Crystals that contain scandium, calculated effective hole mass and band gap

The table lists the effective hole mass and band gap of 9 crystals that contain scandium, calculated with WC in FLEUR MaX-R8.1. Structural relaxation preceded these calculations and was carried out with PBEsol. The mean atomic mass is derived from the formula of each crystal and is not a calculated quantity.

```
crystal           mean atomic mass (u)  hole mass (mₑ)  band gap (eV)
ScAlO3 (R3c)                     23.99             1.1          4.715
ScAl3N4 (P3m1)                   22.74             1.3          2.986
ScAl2GaN4 (P3m1)                 28.08             0.7          2.907
ScInN2 (Cm)                      46.95             0.6          1.368
Sc2InN3 (P-3m1)                  41.13             0.4          0.980
Sc3InN4 (Cmmm)                   38.21             0.4          0.712
Sc6AlInN8 (C2/m)                 32.72             0.4          0.528
Sc4GaN5 (I4/m)                   31.96             0.4          0.517
Sc5InN6 (P2/m)                   35.30             0.4          0.460
```

In most cases, a larger effective hole mass goes with a larger band gap. ScAl3N4 and ScAlO3 run against this tendency: ScAl3N4 has the larger effective hole mass (1.3 mₑ against 1.1 mₑ), yet its band gap is smaller (2.986 eV against 4.715 eV). Averaged over the 4 crystals that contain aluminium, the band gap is 2.784 eV, against 0.807 eV for the rest.